For 7 single layers, the table gives the band gap, ionisation energy and electron affinity as calculated with RPBE in Quantum ESPRESSO. The structures come from a prior relaxation with PBE.

| crystal | band gap (eV) | ionisation energy (eV) | electron affinity (eV) |
|---|---|---|---|
| Sb2Te2Se | 0.690 | 4.938 | 4.2 |
| Sb2S3 | 1.316 | 5.424 | 4.1 |
| ZrHfSe2S2 | 0.605 | 5.743 | 5.1 |
| Bi2Te2Se | 0.934 | 5.405 | 4.5 |
| Bi2Sb2Te2SeS3 | 0.488 | 5.278 | 4.8 |
| Sc2Te2Se | 0.422 | 5.204 | 4.8 |
| Sb4Se3S3 | 1.016 | 5.197 | 4.2 |

- The band gap ranges from 0.422 eV for Sc2Te2Se to 1.316 eV for Sb2S3.
- The band gap and the electron affinity run in opposite directions, with a larger band gap generally going with a smaller electron affinity.
- Compared with Sc2Te2Se, ZrHfSe2S2 has a larger band gap (0.605 eV against 0.422 eV) but a larger electron affinity (5.1 eV against 4.8 eV), contrary to the trend.